In this exercise we work with 11 crystals of space group P3m1 that contain carbon, whose density, lattice parameter a and formation energy were computed at the LDA level in SIESTA 5.4.2.

```
crystal,density (g/cm³),a (Å),formation energy (eV/atom)
Si4Ge3Sn2C3,4.996,3.3255,0.44
V4Ge3Sn2C3,6.013,3.1386,0.62
SiSn3C4,6.264,3.0617,0.79
ZrPbCO,7.378,3.7168,-0.66
Zr3Ta3Ge2C4,8.287,3.3536,0.01
Hf4Ge3Sn2C3,8.677,3.3221,0.31
GePb8C7,9.497,3.7801,1.41
Ta3Ge2Pb3C4,10.040,3.4128,0.77
TaSnPbC,10.572,3.3102,0.63
Hf3Ta3Ge2C4,10.649,3.3302,0.00
ZrTa5CN5,14.133,2.9752,-1.62
```

No clear connection between lattice parameter a and formation energy can be read from these values. Among the crystals, 4 contain lead. Their mean lattice parameter a is 3.5550 Å, while that of the others is 3.2153 Å.

These calculations say nothing about whether each crystal can be made, and some are known only on paper.